### Calculated density of states near the Fermi level and mean nearest-neighbour distance of crystals that contain gold

Using VASP at the PBE level, the density of states near the Fermi level and mean nearest-neighbour distance were computed for 14 crystals that contain gold, and the table below reports them. The mean atomic mass is not a calculated result. It follows directly from the chemical formula.

```
crystal,DOS within 0.2 eV of the Fermi level (states/eV per atom),mean atomic mass (u),mean nearest-neighbour distance (Å)
Li2AuF3 (I4/mmm),0.12,44.6,2.0015
SrAuSi3 (I4mm),0.26,73.8,2.6882
NdFeAuSi3 (P-6m2),1.35,80.2,2.5796
Zn2CoAu (P4/mmm),0.46,96.7,2.5846
YAu2P2 (I4/mmm),0.42,109.0,2.6220
Cu2AuSn (F-43m),0.25,110.7,2.7821
InCuAu (Imma),0.35,125.1,2.7579
AuBr (rock salt),0.40,138.4,2.8893
AgAu3Sn4 (P2/m),0.37,146.7,2.8604
La2InAgAu4 (R-3m),0.52,161.0,3.0198
ZrAu2 (I4/mmm),0.59,161.7,2.9298
Au2Sb (P4/nmm),0.44,171.9,2.8528
AgAu5 (C2/m),0.27,182.1,2.9201
Au5Pt (C2/m),0.34,196.7,2.8865
```

The largest mean nearest-neighbour distance in this set belongs to La2InAgAu4 (3.0198 Å), and the smallest mean nearest-neighbour distance belongs to Li2AuF3 (2.0015 Å). The two properties tend to move together: where the mean atomic mass is higher, the mean nearest-neighbour distance is usually larger too. The comparison between Au5Pt and La2InAgAu4 departs from this pattern, since Au5Pt has the higher mean atomic mass, 196.7 u against 161.0 u, while its mean nearest-neighbour distance is smaller, 2.8865 Å against 3.0198 Å.